## Calculated formation energy, mean nearest-neighbour distance and density of crystals of three elements

Calculations with r2SCAN, run in the unnamed code, provide the formation energy, mean nearest-neighbour distance and density of the 16 crystals of three elements listed below. Unlike the other columns, the mean atomic mass is determined by the formula alone and was not calculated.

```
crystal,formation energy (eV/atom),mean nearest-neighbour distance (Å),mean atomic mass (u),density (g/cm³)
NbPO4 (Cmmm),-2.164,1.76,31.31,5.49
RbGaTe2 (P6_3/mmc),-0.582,3.07,102.60,5.20
TiNi4Ge3 (Im-3m),-0.201,2.53,62.57,8.31
Ti2AlB (P6_3/mmc),-0.402,2.37,33.38,3.69
Ni8Si5Ge3 (Pm),-0.383,2.29,51.74,6.92
FeRuTe4 (P2/m),-0.225,2.58,111.22,8.32
GePb2C (Pmn2_1),0.887,2.41,124.76,8.39
CdSiN2 (R-3m),0.347,1.79,42.13,4.53
NiPtMo2 (Pmm2),-0.150,2.67,111.42,13.09
Hf2Ta3N5 (Amm2),-1.362,2.23,96.99,14.38
NbVS4 (P2_1/c),-1.046,2.40,45.35,4.03
Ni3IrSi4 (Pmc2_1),-0.543,2.30,60.08,7.93
Mg2NiO3 (Immm),-2.378,2.09,25.88,4.68
Ti5SnP6 (C2/m),-0.937,2.50,45.32,4.55
Hf2SiC (Pmc2_1),-0.423,2.35,99.27,11.66
ScPd7As2 (I4/mmm),-0.618,2.57,93.97,9.57
```

As a rule, those crystals whose mean atomic mass is higher also have a mean nearest-neighbour distance that is larger. Not every crystal fits. Hf2Ta3N5 has a higher mean atomic mass than Ti5SnP6 (96.99 u against 45.32 u), but a smaller mean nearest-neighbour distance (2.23 Å against 2.50 Å). The mean nearest-neighbour distance ranges from 1.76 Å for NbPO4 to 3.07 Å for RbGaTe2.